### Calculated maximum shift of a host atom and outward shift of the neighbours for silicon vacancies in crystals that contain tin

Below are the maximum shift of a host atom and outward shift of the neighbours for 7 silicon vacancies in crystals that contain tin, calculated with LDA as implemented in GPAW.

```
crystal    crystal structure                                                                 defect  max. shift of a host atom (Å)  mean outward shift of neighbours (Å)
SiGe2Sn                   Cm                             Si vacancy (site 3 of 3), cell of 23 atoms                           2.03                                 −0.54
SiGe6Sn                 P3m1                                           Si vacancy, cell of 31 atoms                           1.93                                 −0.54
Si5Ge4Sn3               P3m1                             Si vacancy (site 2 of 5), cell of 35 atoms                           2.00                                 −0.47
Si4Ge3Sn                Pmm2                             Si vacancy (site 3 of 4), cell of 31 atoms                           0.44                                 −0.30
Si3Ge4Sn               P-43m                                           Si vacancy, cell of 31 atoms                           0.48                                 −0.27
Si2GeSn                P-4m2  Si vacancy, +2.4% biaxial strain in the (001) plane, cell of 31 atoms                           0.36                                 −0.22
Si14GeSn               P-42m                             Si vacancy (site 5 of 5), cell of 31 atoms                           0.20                                 −0.19
```

As a rough rule in this table, the outward shift of the neighbours is smaller for crystals whose maximum shift of a host atom is larger, although not every pair follows it. This does not hold for the Si vacancy in Si5Ge4Sn3 and the Si vacancy in SiGe6Sn: the maximum shift of a host atom of the Si vacancy in Si5Ge4Sn3 is larger (2.00 Å compared with 1.93 Å), but its outward shift of the neighbours is larger, −0.47 Å against −0.54 Å.